The table below lists the mean nearest-neighbour distance, Poisson's ratio and Young's modulus of 16 crystals that contain tungsten, all calculated with PET-MAD-S 1.6 in UPET.

```
crystal,structure,mean nearest-neighbour distance (Å),Poisson's ratio,Young's modulus (GPa)
AlIr2W,P4/mmm,2.637,0.2386,370.1
RuWGe2,Heusler,2.651,0.3435,184.0
CuPt2W,P4/mmm,2.683,0.2786,280.9
Ta4WMoC2N4,Cm,2.074,0.2800,378.5
Hf2NbWO8,P1,2.052,0.3260,224.9
VWC,I-4m2,2.007,0.3172,275.8
W2MoSi3Ge3,Cm,2.601,0.1789,358.1
HfWSi,P3m1,2.533,0.3301,158.2
WS3,P4/nmm,2.215,0.2722,60.0
AgRu2W,Heusler,2.672,0.3607,250.1
WMo2N3,Cm,2.167,0.2694,431.6
ZrHf2W3N6,P3,2.095,0.2671,396.1
W2MoSi5Ge,I4mm,2.592,0.1621,390.9
AlCuW2O8,C2/c,1.863,0.3296,167.8
TaWO3,Cm,2.074,0.2817,289.3
W2Mo5,R-3m,2.730,0.2796,258.1
```

No crystal in the table has a Poisson's ratio above that of AgRu2W (0.3607) or below that of W2MoSi5Ge (0.1621). If you sort by Young's modulus, you will see the Poisson's ratio fall as the Young's modulus rises for most of the crystals, though not for every one.

For VWC and WS3 the rule breaks down. The Young's modulus is 275.8 GPa for VWC and 60.0 GPa for WS3, while the Poisson's ratio is 0.3172 for VWC and 0.2722 for WS3, so the Poisson's ratio of VWC is higher. AgRu2W and AlCuW2O8 likewise do not follow the tendency. Although AgRu2W has the higher Young's modulus of the two (250.1 GPa versus 167.8 GPa), AgRu2W has a higher Poisson's ratio, with 0.3607 versus 0.3296 for AlCuW2O8.